**Calculated formation energy, volume per atom and net spin moment per atom of crystals of space group P-6**

Using VASP with PBEsol, we computed the formation energy, volume per atom and net spin moment per atom of 12 crystals of space group P-6, and the table reports the results. Unlike the other columns, the mean atomic mass is fixed by the formula and was not calculated.

```
crystal      mean atomic mass (u)  formation energy (eV/atom)  volume per atom (Å³)  net moment per atom (μB)
Fe6SiGeB                     49.6                     -0.3246                  10.7                       1.4
Ti3Co3SiGe2                  54.9                     -0.7303                  13.0                       0.0
Mn3Fe3SbP2                   57.3                     -0.3933                  12.3                       1.4
LaCeCl6                      61.5                     -2.3842                  25.4                       0.1
LaNdCl6                      62.0                     -2.3969                  25.1                       0.4
SmLuCl6                      67.3                     -2.1787                  23.1                       0.6
Mn3Pd3AsP2                   69.0                     -0.3357                  13.9                       1.1
Zr3Co3SiGe2                  69.3                     -0.7721                  14.8                       0.1
Co3Pd3Si2Ge                  69.4                     -0.4845                  12.5                       0.2
TaCrWN3                      76.5                     -0.6308                  10.3                       0.3
Pd3Ru3Si2Ge                  83.5                     -0.3633                  14.0                       0.0
Ba2FeTe3                    118.9                     -0.6392                  47.6                       0.7
```

Crystals with a higher formation energy tend to have a smaller volume per atom, although the trend is not strict. An example that departs from the trend is Mn3Pd3AsP2. Its formation energy of -0.3357 eV/atom lies above the -0.6308 eV/atom of TaCrWN3, yet its volume per atom is larger: 13.9 Å³ against 10.3 Å³. Ba2FeTe3 and SmLuCl6 also depart from the trend. Although Ba2FeTe3 has the higher formation energy of the two, -0.6392 eV/atom compared with -2.1787 eV/atom, its volume per atom is larger, 47.6 Å³ against 23.1 Å³.

These results do not indicate whether the crystals can all be made. Some of them have so far existed only on paper.